## The density of states near the Fermi level and work function of films that contain mercury

Calculations with PBE in GPAW 26.7.0 yield the density of states near the Fermi level and work function of the 7 films that contain mercury in the table. Structural relaxation had been carried out separately, with PBEsol.

| crystal | crystal structure | film | DOS within 0.2 eV of the Fermi level (states/eV per atom) | work function (eV) |
|---|---|---|---|---|
| Li4Cd2AgHg(110) | – | 9 Å, Hg at the surface | 0.42 | 3.834 |
| BaHgPb(001) | C2/m | 18.3 Å | 0.39 | 2.778 |
| HgRu2Si(110) | P4/mmm | 8.3 Å | 1.05 | 4.703 |
| Ca3Hg2(100) | P4/mbm | 12.6 Å | 0.74 | 2.986 |
| RbHg2(100) | Imma | 10.6 Å | 0.55 | 2.767 |
| HgTe(100) | I-4m2 | 8.8 Å | 0.37 | 4.604 |
| Sr4AuHgC2(001) | – | 10 Å, Hg at the surface | 1.06 | 2.807 |

- No evident pattern links the work function to the density of states near the Fermi level among these crystals.
- No crystal in the table exceeds the density of states near the Fermi level of Sr4AuHgC2(001) (1.06 states/eV per atom), and none falls below that of HgTe(100) (0.37 states/eV per atom).
- The work function hardly separates RbHg2(100) from Sr4AuHgC2(001), at 2.767 eV and 2.807 eV, while the density of states near the Fermi level does, at 0.55 states/eV per atom and 1.06 states/eV per atom.